**Table of density, band gap and volume per atom for crystals of three elements**

Below are the density, band gap and volume per atom of 9 crystals of three elements. All values were calculated with r2SCAN using the unnamed plane-wave code.

| crystal | density (g/cm³) | band gap (eV) | volume per atom (Å³) |
|---|---|---|---|
| ScAl7N8 (Cm) | 3.30 | 4.6 | 10.87 |
| Al2SbP (P-4m2) | 3.48 | 1.0 | 24.68 |
| MgZnTe2 (R3m) | 4.60 | 1.9 | 31.15 |
| Ti2CuP3 (P-4m2) | 4.81 | 0.0 | 14.51 |
| Ge5CN8 (Pm) | 5.13 | 1.5 | 11.27 |
| InB3As4 (I-42m) | 5.52 | 0.8 | 16.82 |
| Ga3InN4 (Pmm2) | 6.40 | 1.3 | 12.33 |
| LuRu2Si2 (I4/mmm) | 8.93 | 0.0 | 16.11 |
| Nb3Au2H (I-4m2) | 12.05 | 0.0 | 15.47 |

With 12.05 g/cm³, Nb3Au2H has the highest density listed, while ScAl7N8 has the lowest at 3.30 g/cm³. As a rule, a larger band gap goes with a lower density in this table, though not in every case. One exception is Ga3InN4: its band gap is larger than that of Ti2CuP3 (1.3 eV against 0.0 eV), yet its density is higher (6.40 g/cm³ against 4.81 g/cm³).